This table gives the formation energy, density, bulk modulus and maximum zone-centre phonon frequency without LO shift for 9 crystals that contain sodium. The values come from calculations with SevenNet-0, done in SevenNet 0.13.0.

| crystal | formation energy (eV/atom) | density (g/cm³) | bulk modulus (GPa) | max. phonon at Γ, no LO shift (cm⁻¹) |
|---|---|---|---|---|
| NaYBi (I4/mmm) | -0.4903 | 5.3 | 20 | 140 |
| NaAlTe2 (P3m1) | -0.5654 | 3.6 | 18 | 334 |
| CsNaPb2F6 (R3) | -2.4742 | 5.5 | 31 | 350 |
| NaYF4 (R-3m) | -3.6226 | 3.6 | 50 | 433 |
| NaSc2AgO4 (C2/m) | -2.5484 | 4.7 | 99 | 514 |
| NaSc2CuO4 (C2/m) | -2.5621 | 3.9 | 76 | 586 |
| NaSc2AuO4 (C2/m) | -2.5511 | 5.4 | 116 | 685 |
| Na2CuGe2O6 (P2_1/c) | -1.5634 | 3.6 | 36 | 762 |
| NaNb2AgO6 (R3) | -2.1268 | 5.4 | 107 | 858 |

The bulk modulus of NaSc2AuO4 is 116 GPa, the highest in the table. The bulk modulus of NaAlTe2 is 18 GPa, the lowest. As a tendency, the maximum zone-centre phonon frequency without LO shift is higher in crystals whose bulk modulus is higher. This does not hold for every pair.

NaSc2AgO4 does not fit the pattern when set beside Na2CuGe2O6. Its bulk modulus is higher (99 GPa against 36 GPa). Its maximum zone-centre phonon frequency without LO shift is lower (514 cm⁻¹ against 762 cm⁻¹). Consider NaSc2CuO4 76 GPa, NaSc2AgO4 99 GPa, NaSc2AuO4 116 GPa. Only one element changes, going down its group. The bulk modulus grows each time. The mean bulk modulus is 87 GPa for the 5 crystals that contain oxygen. It is 30 GPa for the remaining crystals.